## Summary of minimum direct gap and mean nearest-neighbour distance across crystals of three elements

You'll find 12 crystals of three elements listed below together with their minimum direct gap and mean nearest-neighbour distance, each calculated with AM05 using VASP.

| crystal | structure | minimum direct gap (eV) | mean nearest-neighbour distance (Å) |
|---|---|---|---|
| ScAuSn | half-Heusler | 1.40 | 2.78 |
| Lu2MgSe4 | spinel | 1.41 | 2.64 |
| SnS2O6 | Pa-3 | 2.16 | 1.61 |
| Sc3AlN4 | Pmmm | 0.17 | 2.16 |
| HfTiO4 | Pmc2_1 | 2.96 | 1.90 |
| Ca3SbN | Pm-3m | 0.29 | 2.61 |
| Cd4Se3S | Cm | 0.69 | 2.59 |
| MgTiO3 | P4mm | 3.16 | 1.87 |
| ScH2F | P4/mmm | 2.06 | 1.96 |
| ThNiSn | half-Heusler | 0.26 | 2.81 |
| NaHO | Cmcm | 3.00 | 1.42 |
| Ga2CdSe4 | I-4 | 1.44 | 2.46 |

The table suggests that the mean nearest-neighbour distance tends to be smaller in crystals whose minimum direct gap is larger, at least as a rule. ScAuSn has a larger minimum direct gap than Sc3AlN4 (1.40 eV against 0.17 eV), but its mean nearest-neighbour distance, 2.78 Å, is larger than that of Sc3AlN4, 2.16 Å. There's a further case with Lu2MgSe4 and Cd4Se3S. Of the two, Lu2MgSe4 has the larger minimum direct gap, 1.41 eV compared with 0.69 eV, but its mean nearest-neighbour distance of 2.64 Å is larger than the 2.59 Å of Cd4Se3S. The mean nearest-neighbour distance ranges from 1.42 Å for NaHO up to 2.81 Å for ThNiSn.